Logged here are 13 crystals of three elements with their density and density of states near the Fermi level, computed at the r2SCAN+rVV10 level using VASP.

```
crystal,structure,density (g/cm³),DOS within 0.2 eV of the Fermi level (states/eV per atom)
TaNbSi2,P4/mmm,8.145,0.58
PtWSe4,P3m1,8.813,0.18
GeSn2C2,R3m,6.534,0.27
TaSnSe4,P-6m2,7.121,0.48
TiV2S6,P-31m,3.493,0.35
TlAuH4,Cmmm,8.711,0.08
HfNb4C5,R-3m,8.878,0.24
PtIrO4,P-3m1,10.893,0.43
GeSnC2,R3m,6.481,0.15
VPt2Se6,C2/m,8.052,0.37
SnTeSe,P6_3mc,6.455,0.51
InAuSb2,P3m1,7.392,0.51
ScRuGe,P-62m,7.525,0.27
```

The density is highest for PtIrO4 (10.893 g/cm³) and lowest for TiV2S6 (3.493 g/cm³). No obvious pattern links the density of states near the Fermi level of these crystals to their density. Mean density: 9.253 g/cm³ for the 3 crystals that contain platinum, 7.074 g/cm³ for all the others.